Table of crystals of space group P4mm with their minimum direct gap and formation energy

The table lists the minimum direct gap and formation energy of 9 crystals of space group P4mm, calculated with rev-vdW-DF2 in VASP 6.6.1.

| crystal | minimum direct gap (eV) | formation energy (eV/atom) |
|---|---|---|
| MgTiO3 | 3.1 | −2.951 |
| MgGeO3 | 2.4 | −2.051 |
| ZnGeO2 | 2.1 | −1.144 |
| GePbO2 | 1.9 | −1.226 |
| CaZnSn2O4 | 1.8 | −1.765 |
| MgZnSnO3 | 1.6 | −1.674 |
| GeSn5O6 | 1.4 | −1.406 |
| PtGeO2 | 0.9 | −0.554 |
| MgSn5S6 | 0.6 | −0.582 |

Of all entries, PtGeO2 has the highest formation energy, at −0.554 eV/atom, and MgTiO3 the lowest formation energy, at −2.951 eV/atom. As a rule, the formation energy is lower where the minimum direct gap is larger. Compare ZnGeO2 with MgZnSnO3: the minimum direct gap is 2.1 eV for ZnGeO2 and 1.6 eV for MgZnSnO3, while the formation energy is −1.144 eV/atom and −1.674 eV/atom. So the crystal with the larger minimum direct gap here has the higher formation energy.